**Results for crystals that contain fluorine: band gap, maximum atomic spin moment and density**

The table lists the band gap, maximum atomic spin moment and density of 6 crystals that contain fluorine, as calculated with PBE in GPAW 26.7.0.

| crystal | band gap (eV) | max. spin moment of an atom (μB) | density (g/cm³) |
|---|---|---|---|
| KNaNiF4 (I4mm) | 1.7 | 1.6 | 3.220 |
| TiVCl2F6 (Fm-3m) | 0.0 | 2.1 | 3.586 |
| TiF2 (fluorite) | 0.4 | 1.5 | 4.107 |
| NiF2 (P4_2/mnm) | 1.3 | 1.7 | 4.655 |
| GaCuF4 (R-3m) | 0.0 | 0.1 | 5.062 |
| Tl3RuF6 (Fm-3m) | 0.0 | 0.8 | 6.924 |

- The maximum atomic spin moment broadly runs against the density: where the density is higher, the maximum atomic spin moment is mostly smaller.
- One exception concerns TiVCl2F6 and KNaNiF4. The density is higher for TiVCl2F6 (3.586 g/cm³) than for KNaNiF4 (3.220 g/cm³), while the maximum atomic spin moment of TiVCl2F6, at 2.1 μB, is larger than that of KNaNiF4, at 1.6 μB.
- The density is highest for Tl3RuF6, at 6.924 g/cm³, and lowest for KNaNiF4, at 3.220 g/cm³.